The following table covers 7 crystals of three elements. It shows their calculated densities of states near the Fermi level, obtained with optB88-vdW in CP2K. The atomic positions and cell shapes had already been relaxed with PBE+D3(BJ). The present calculations start from those structures. One column needs no calculation at all. The mean atomic mass comes straight from the chemical formula.

```
crystal  structure  DOS within 0.2 eV of the Fermi level (states/eV per atom)  mean atomic mass (u)
TiSeS         P3m1                                                       0.24                  53.0
Ti2TeS3       P3m1                                                       0.64                  53.3
TaMoSe4         Cm                                                       0.54                  98.8
ZrTeSe        P3m1                                                       0.25                  99.3
ReMoSe4         Cm                                                       0.42                  99.7
HfTaSe4       P2/m                                                       0.35                 112.6
TaPtTe4       P2/m                                                       0.60                 147.7
```

Ti2TeS3 has the highest density of states near the Fermi level in the table, 0.64 states/eV per atom. At the other end, TiSeS has the lowest density of states near the Fermi level, 0.24 states/eV per atom. We find no clear trend connecting mean atomic mass and density of states near the Fermi level for these crystals. ZrTeSe has a mean atomic mass of 99.3 u and ReMoSe4 one of 99.7 u, so the two are nearly equal in this respect. Their density of states near the Fermi level tells a different story: 0.25 states/eV per atom for ZrTeSe, 0.42 states/eV per atom for ReMoSe4.